# Table of mean nearest-neighbour distance and ionisation energy for single layers

In the table I have put together the mean nearest-neighbour distance and ionisation energy of 12 single layers. I calculated every value myself in CP2K at the revPBE+D3(BJ) level.

| crystal | mean nearest-neighbour distance (Å) | ionisation energy (eV) |
|---|---|---|
| CdI2 | 3.006 | 6.187 |
| Bi2Se3 | 2.898 | 5.840 |
| CdCl2 | 2.662 | 7.960 |
| CdBr2 | 2.803 | 7.091 |
| InSe | 2.680 | 5.369 |
| InS | 2.538 | 6.375 |
| BAs | 1.948 | 4.878 |
| BP | 1.844 | 5.132 |
| BN | 1.447 | 5.734 |
| Sb2S3 | 2.539 | 5.664 |
| BrO3 | 1.733 | 8.122 |
| BSb | 2.148 | 4.529 |

Of all the crystals in the table, BrO3 has the highest ionisation energy (8.122 eV) and BSb the lowest (4.529 eV). I also checked whether the mean nearest-neighbour distance depends on the ionisation energy, but the values in the table show no clear link. I split the table into the 4 crystals that contain boron and the rest. The first group has a mean ionisation energy of 5.068 eV, the second one of 6.576 eV. The ionisation energy is almost equal for Bi2Se3 (5.840 eV) and BN (5.734 eV). Their mean nearest-neighbour distance, however, differs clearly: 2.898 Å for Bi2Se3 and 1.447 Å for BN.